Calculated band gaps of crystals that contain thallium

For 6 crystals that contain thallium, we collect here the band gaps as calculated with r2SCAN+SOC using the unnamed code. Only the mean atomic mass is not computed here. It is fixed by the formula of each crystal.

| crystal | mean atomic mass (u) | band gap (eV) |
|---|---|---|
| TlI (CsCl type) | 165.64 | 1.1 |
| Tl4HgI6 (P4/mnc) | 161.77 | 1.5 |
| Tl3AsS4 (Pnma) | 102.04 | 1.7 |
| TlAsS2 (P2_1/c) | 85.86 | 1.7 |
| TlF (Pbcm) | 111.69 | 3.2 |
| TlCdF3 (cubic perovskite) | 74.76 | 4.1 |

Among these crystals, TlCdF3 has the largest band gap at 4.1 eV, while TlI has the smallest at 1.1 eV. In this set the mean atomic mass and the band gap pull in opposite directions: where the mean atomic mass is higher, the band gap is mostly smaller. Not every crystal follows this pattern. Compare TlF and TlAsS2, whose mean atomic mass values are 111.69 u and 85.86 u, respectively. Although the mean atomic mass of TlF is higher, its band gap (3.2 eV) is larger than that of TlAsS2 (1.7 eV).